Computed mean nearest-neighbour distance, elastic constant C13 and bulk modulus for crystals that contain oxygen

We worked through 15 crystals that contain oxygen in VASP, computing the mean nearest-neighbour distance, elastic constant C13 and bulk modulus of each with r2SCAN+rVV10, and the results went into the table below.

| crystal | mean nearest-neighbour distance (Å) | C13 (GPa) | bulk modulus (GPa) |
|---|---|---|---|
| W3MoO8 (P-6m2) | 2.039 | 14.6 | 119.3 |
| ZrGeO4 (I-4m2) | 1.927 | 150.9 | 198.4 |
| BPO4 (I-4) | 1.474 | 55.0 | 66.6 |
| SnO (P4/nmm) | 2.221 | 14.7 | 45.8 |
| NiSb2O6 (P-31m) | 2.006 | 86.4 | 158.4 |
| BaGaO2F (P4/mmm) | 2.147 | 84.5 | 147.1 |
| Ge3SnO6 (R3) | 1.936 | 17.4 | 53.6 |
| ZrHfO4 (I-4m2) | 2.059 | 149.3 | 196.6 |
| BaScO2F (P4/mmm) | 2.250 | 59.2 | 133.5 |
| NiAs2O6 (P-31m) | 1.860 | 85.2 | 186.1 |
| MgPbO2 (P4mm) | 2.083 | 15.4 | 34.2 |
| MnH2O2 (P-3m1) | 1.213 | 27.8 | 63.3 |
| WMoO4 (P-6m2) | 2.036 | 14.4 | 117.5 |
| HgO (P3_221) | 2.068 | 38.2 | 48.3 |
| InAgO2 (R-3m) | 2.100 | 92.1 | 131.4 |

- ZrGeO4 stood out with the highest elastic constant C13 of the set, 150.9 GPa, and WMoO4 with the lowest elastic constant C13, 14.4 GPa.
- On the whole, bulk modulus and elastic constant C13 moved together here. Where the bulk modulus was higher, the elastic constant C13 was mostly higher.
- An exception we marked was W3MoO8. Its bulk modulus of 119.3 GPa was higher than the 48.3 GPa of HgO, but its elastic constant C13 of 14.6 GPa came out lower than the 38.2 GPa of HgO.